For 11 lanthanum vacancies, the density of states near the Fermi level and defect formation energy given here were obtained from PBE calculations carried out with Quantum ESPRESSO 7.5.

| crystal | crystal structure | defect | DOS within 0.4 eV of the Fermi level (states/eV per atom) | defect formation energy (eV) |
|---|---|---|---|---|
| LaPd5 | P6/mmm | La vacancy, cell of 35 atoms | 0.846 | 2.3 |
| LaNiBN | P4/nmm | La vacancy, cell of 31 atoms | 0.365 | 3.7 |
| LaAu2 | Imma | La vacancy, cell of 23 atoms | 0.666 | 3.0 |
| LaMn2Ge2 | I4/mmm | La vacancy, cell of 24 atoms | 0.753 | 3.8 |
| LaAs | rock salt | La vacancy, cell of 31 atoms | 0.373 | 6.4 |
| LaIn3 | Cu3Au type | La vacancy, cell of 31 atoms | 0.572 | 2.9 |
| LaAl3Au | I4mm | La vacancy, cell of 24 atoms | 0.388 | 4.1 |
| LaIn5Ir | P4/mmm | La vacancy, cell of 27 atoms | 0.429 | 2.8 |
| LaNi2P2 | I4/mmm | La vacancy, cell of 24 atoms | 0.577 | 4.1 |
| La2SiGe | Amm2 | La vacancy (7-fold site), cell of 31 atoms | 0.808 | 2.8 |
| LaB4C2 | Amm2 | La vacancy, cell of 27 atoms | 0.063 | 1.2 |

The values give no clear sign that the defect formation energy depends on the density of states near the Fermi level here. The density of states near the Fermi level ranges from 0.063 states/eV per atom for the La vacancy in LaB4C2 up to 0.846 states/eV per atom for the La vacancy in LaPd5.